### Calculated density of states near the Fermi level and work function of films with (010) faces

The following table contains calculated density of states near the Fermi level and work function for 11 films with (010) faces. The calculations were done with PBEsol in GPAW. Prior to these calculations, the crystal structures were relaxed with r2SCAN.

```
crystal        crystal structure   film  DOS within 0.2 eV of the Fermi level (states/eV per atom)  work function (eV)
ScWO4(010)                  Cmmm  3.5 Å                                                        0.6                3.79
CaGaPt(010)                 Pnma  8.8 Å                                                        0.6                3.59
Ta3NbC4(010)                C2/m  6.3 Å                                                        0.4                4.27
PdPtSi2(010)              Pmc2_1  6.0 Å                                                        0.5                5.03
Ti3MoN2(010)                Imm2  4.2 Å                                                        1.0                3.34
AlWO4(010)                P2_1/c  6.8 Å                                                        0.4                4.70
PdPtSiGe(010)             Pmc2_1  6.1 Å                                                        0.4                4.41
HfTaNbC3(010)               Imm2  9.0 Å                                                        0.2                3.64
HfTa2C3(010)                Immm  4.5 Å                                                        0.4                3.35
HfTiSiGe(010)             P2_1/m  3.7 Å                                                        1.1                4.15
TaNbAsP(010)                Imm2  5.1 Å                                                        0.9                4.52
```

The density of states near the Fermi level ranges from 0.2 states/eV per atom for HfTaNbC3(010) to 1.1 states/eV per atom for HfTiSiGe(010). In this table I see no clear relation between the density of states near the Fermi level and the work function.